This table contains minimum direct gaps of 11 crystals that contain germanium, computed at the PBE level with GPAW 26.7.0. The mean atomic mass is not a calculated result. It follows directly from the chemical formula. Whether all of these crystals can be made is not shown by calculations of this kind, and some exist only on paper.

```
crystal     structure  mean atomic mass (u)  minimum direct gap (eV)
ZrSi2GeO8         I-4                  29.0                      2.2
MgGeO2         Cmc2_1                  32.2                      2.4
MgCdSiGeO6         R3                  33.3                      2.9
Ti2Ge3SnO9     P4/mmm                  38.4                      2.1
SiGeSn2O8        Cmm2                  38.8                      1.2
MgZn2Ge3O6       P3m1                  39.1                      0.5
HfZnCdGeO6         R3                  52.5                      2.3
Si7Ge9           P3m1                  53.1                      0.3
K2Au2GeSe4       Fddd                  95.6                      1.4
Ge3SnTe3Se         Cm                  99.8                      0.5
HfGeTe4        Cmc2_1                 126.9                      0.5
```

MgCdSiGeO6 shows the largest minimum direct gap of the table and Si7Ge9 the smallest. In general, the minimum direct gap is smaller where the mean atomic mass is higher. One exception is given by K2Au2GeSe4 and MgZn2Ge3O6, with values of mean atomic mass of 95.6 u and 39.1 u and values of minimum direct gap of 1.4 eV and 0.5 eV. Here the crystal with the higher mean atomic mass, K2Au2GeSe4, has the larger minimum direct gap. A second departure is seen between MgCdSiGeO6 and ZrSi2GeO8. The mean atomic mass is higher for MgCdSiGeO6 (33.3 u) than for ZrSi2GeO8 (29.0 u), whereas the minimum direct gap is larger for MgCdSiGeO6 (2.9 eV) than for ZrSi2GeO8 (2.2 eV). Although the mean atomic mass is almost equal for Ti2Ge3SnO9 (38.4 u) and MgZn2Ge3O6 (39.1 u), the minimum direct gap differs clearly, at 2.1 eV against 0.5 eV.